### Data set: point defects in crystals that contain zirconium and their density of states near the Fermi level and substitution energy

Below are 12 point defects in crystals that contain zirconium. Their density of states near the Fermi level and substitution energy were computed at the PBE level with VASP.

| crystal | crystal structure | defect | DOS within 0.4 eV of the Fermi level (states/eV per atom) | substitution energy (eV) |
|---|---|---|---|---|
| ZrSi2 | Cmcm | Zn-doped, +1.2% biaxial strain in the (001) plane, cell of 30 atoms | 0.230 | 0.292 |
| ZrHf2BC2 | P3m1 | Nb-doped, cell of 24 atoms | 0.248 | −0.055 |
| Zr2CN | P4/mmm | O-doped, cell of 32 atoms | 0.261 | −1.752 |
| ZrN | rock salt | Sc-doped, cell of 32 atoms | 0.324 | −0.606 |
| ZrNbN2 | P-3m1 | Se-doped, cell of 32 atoms | 0.330 | 4.315 |
| Zr2HfN3 | I4/mmm | W-doped, cell of 30 atoms | 0.330 | 3.750 |
| ZrTiSi2 | Pmn2_1 | Hf-doped, cell of 32 atoms | 0.377 | −0.040 |
| ZrTiSi4 | F222 | Sc-doped, cell of 36 atoms | 0.390 | 0.585 |
| ZrTi3Si4 | Pm | Nb-doped, cell of 32 atoms | 0.410 | 0.255 |
| Zr4Pt3RuSi4 | Pm | As-doped, cell of 24 atoms | 0.471 | 0.355 |
| ZrTe | NiAs type | I-doped, cell of 36 atoms | 0.481 | 1.189 |
| ZrNi2 | cubic Laves | Hf-doped, cell of 24 atoms | 1.034 | −0.165 |

The density of states near the Fermi level ranges from 0.230 states/eV per atom for Zn-doped ZrSi2 to 1.034 states/eV per atom for Hf-doped ZrNi2. So Hf-doped ZrNi2 has the highest value, and Zn-doped ZrSi2 has the lowest. Plotting the substitution energy against the density of states near the Fermi level would give a scattered picture. In this table the two show no clear connection. Two crystals can match in the density of states near the Fermi level and still differ in the substitution energy. For Sc-doped ZrN and Se-doped ZrNbN2 the densities of states near the Fermi level are 0.324 states/eV per atom and 0.330 states/eV per atom. The substitution energies are −0.606 eV and 4.315 eV. The defects have no net charge. Atoms removed or added are exchanged with the pure elements.